**Maximum gap near the Fermi level and defect formation energy of selenium vacancies: calculated values**

For 9 selenium vacancies, the maximum gap near the Fermi level and defect formation energy were calculated with Quantum ESPRESSO at the PBE level. The results are given in the table.

```
crystal       crystal structure                                                                defect  max. gap near the Fermi level (eV)  defect formation energy (eV)
ZnSe                   wurtzite  Se vacancy, +2% biaxial strain in the (0001) plane, cell of 35 atoms                               1.252                          3.42
Zn5Se4S                     R3m                            Se vacancy (site 1 of 4), cell of 29 atoms                               1.311                          3.37
Zn2SeS                     P3m1                            Se vacancy (site 2 of 3), cell of 35 atoms                               1.359                          3.31
Al2GaInSe4                    –           Se vacancy (next to 2 Al and 1 Ga), sheet, cell of 31 atoms                               1.119                          3.24
GaCuSeS              I2_12_12_1                                          Se vacancy, cell of 31 atoms                               0.471                          2.33
BiSbTe2Se                     –           Se vacancy (next to 4 Bi and 2 Sb), sheet, cell of 19 atoms                               0.306                          1.86
Bi2Sb2Te3Se3                  –           Se vacancy (next to 3 Bi and 3 Sb), sheet, cell of 19 atoms                               0.520                          1.83
Se                       P3_121                                          Se vacancy, cell of 26 atoms                               0.412                          1.14
As4Se3S3                      –                     Se vacancy (site 3 of 3), sheet, cell of 29 atoms                               0.993                          1.04
```

A tendency is observed for the defect formation energy to be higher where the maximum gap near the Fermi level is larger. Not every pair fits. For the Se vacancy in As4Se3S3 the maximum gap near the Fermi level is 0.993 eV and the defect formation energy is 1.04 eV. For the Se vacancy in BiSbTe2Se they are 0.306 eV and 1.86 eV. The defect formation energy of the Se vacancy in As4Se3S3 is lower, although its maximum gap near the Fermi level is larger. A further exception is observed for the Se vacancy in Zn2SeS and the Se vacancy in ZnSe: the maximum gap near the Fermi level of the Se vacancy in Zn2SeS is larger (1.359 eV against 1.252 eV), but its defect formation energy is lower than that of the Se vacancy in ZnSe (3.31 eV against 3.42 eV).

Neutral defects are considered, with energies referred to exchange of atoms with the pure elements.